## Maximum zone-centre phonon frequency without LO shift and formation energy for a set of crystals that contain sulfur

We report the maximum zone-centre phonon frequency without LO shift and formation energy of 10 crystals that contain sulfur, calculated at the PET-OMat-S level with UPET.

| crystal | structure | max. phonon at Γ, no LO shift (cm⁻¹) | formation energy (eV/atom) |
|---|---|---|---|
| GeSb2S4 | I-4m2 | 221.2 | −0.1436 |
| Hg2Sn2TeS3 | Pmmm | 202.3 | −0.1771 |
| InAuS2 | I-42d | 290.1 | −0.2947 |
| In2CuAgS4 | I-4 | 299.7 | −0.4654 |
| Pb5Te2Se2S | R3m | 187.6 | −0.4900 |
| Cd6TeSeS4 | P3m1 | 274.8 | −0.5887 |
| AlGaCu2S4 | I-4 | 418.9 | −0.6992 |
| MgCd2SnS4 | P3m1 | 328.3 | −0.7061 |
| NaInS2 | I-42d | 312.9 | −0.8839 |
| LiAlS2 | P3m1 | 554.1 | −1.1543 |

Among all entries, LiAlS2 has the highest maximum zone-centre phonon frequency without LO shift at 554.1 cm⁻¹, while Pb5Te2Se2S has the lowest at 187.6 cm⁻¹. Crystals with a higher maximum zone-centre phonon frequency without LO shift tend to have a lower formation energy. This does not hold for GeSb2S4 and Pb5Te2Se2S: GeSb2S4 has the higher maximum zone-centre phonon frequency without LO shift (221.2 cm⁻¹ against 187.6 cm⁻¹), but its formation energy is higher (−0.1436 eV/atom against −0.4900 eV/atom).